# Calculated maximum atomic spin moment, work function, surface energy and density of states near the Fermi level of films with (11-20) faces

In the table that follows, each of 6 films with (11-20) faces is listed with its maximum atomic spin moment, work function, surface energy and density of states near the Fermi level, as calculated in VASP with PBE.

| crystal | crystal structure | film | max. spin moment of an atom (μB) | work function (eV) | surface energy (J/m²) | DOS within 0.2 eV of the Fermi level (states/eV per atom) |
|---|---|---|---|---|---|---|
| FeNi4Pt2(11-20) | R-3m | 5.3 Å | 3.1 | 4.7 | 1.93 | 1.67 |
| CoIr(11-20) | R-3m | 4.0 Å | 1.8 | 4.6 | 2.60 | 1.60 |
| Co4Ni2Rh(11-20) | R3m | 3.8 Å | 2.0 | 4.4 | 2.25 | 1.47 |
| CoRh(11-20) | WC type | 9.3 Å | 2.1 | 4.5 | 2.28 | 1.27 |
| CoAg(11-20) | R-3m | 5.4 Å | 1.9 | 4.2 | 1.10 | 1.23 |
| AlCoAg(11-20) | P3m1 | 5.6 Å | 1.6 | 4.2 | 1.15 | 0.87 |

As a rule, though not without exceptions, a higher density of states near the Fermi level goes together with a larger work function in this table. Co4Ni2Rh(11-20) and CoRh(11-20) go against this tendency. Co4Ni2Rh(11-20) has the higher density of states near the Fermi level (1.47 states/eV per atom against 1.27 states/eV per atom), yet its work function is smaller: 4.4 eV against 4.5 eV. The density of states near the Fermi level is highest for FeNi4Pt2(11-20), at 1.67 states/eV per atom, and lowest for AlCoAg(11-20), at 0.87 states/eV per atom.